**Computed electron affinity, band gap and ionisation energy for a set of single layers**

For 12 single layers, the electron affinity, band gap and ionisation energy were calculated with HSE06 using VASP 6.6.1, and the results are gathered in the following table. The crystal structures used in these calculations had previously been relaxed with PBE.

| crystal | electron affinity (eV) | band gap (eV) | ionisation energy (eV) |
|---|---|---|---|
| Hf2Sn2TeSe4S3 | 5.744 | 0.647 | 6.391 |
| Hf3Te2SeS3 | 4.595 | 0.850 | 5.444 |
| Zr2Se3S | 5.016 | 1.254 | 6.269 |
| MnBi2Se4 | 4.506 | 1.424 | 5.931 |
| MnBi2Te4 | 3.929 | 1.468 | 5.397 |
| MnBi2S4 | 4.569 | 1.808 | 6.377 |
| CuTe2Cl | 4.163 | 1.819 | 5.982 |
| SnBrN | 4.775 | 2.279 | 7.054 |
| CdHgBr4 | 4.651 | 3.249 | 7.901 |
| CaO | 1.214 | 3.585 | 4.798 |
| AgPb4ClO4 | 2.512 | 3.849 | 6.362 |
| MnF2 | 2.921 | 4.897 | 7.818 |

Of all the crystals listed, MnF2 shows the largest band gap (4.897 eV), while the smallest band gap belongs to Hf2Sn2TeSe4S3 (0.647 eV). The electron affinity and the band gap tend to run in opposite directions here: a larger electron affinity usually goes together with a smaller band gap. SnBrN runs against this tendency: its electron affinity of 4.775 eV is larger than that of MnBi2Se4 (4.506 eV), yet its band gap, 2.279 eV, is larger than the 1.424 eV found for MnBi2Se4. Likewise, CdHgBr4 has a larger electron affinity than MnBi2Te4, with 4.651 eV as opposed to 3.929 eV, but its band gap is larger: 3.249 eV for CdHgBr4 and 1.468 eV for MnBi2Te4. The mean band gap is 1.044 eV among the 4 crystals that contain selenium and 2.869 eV among those that do not.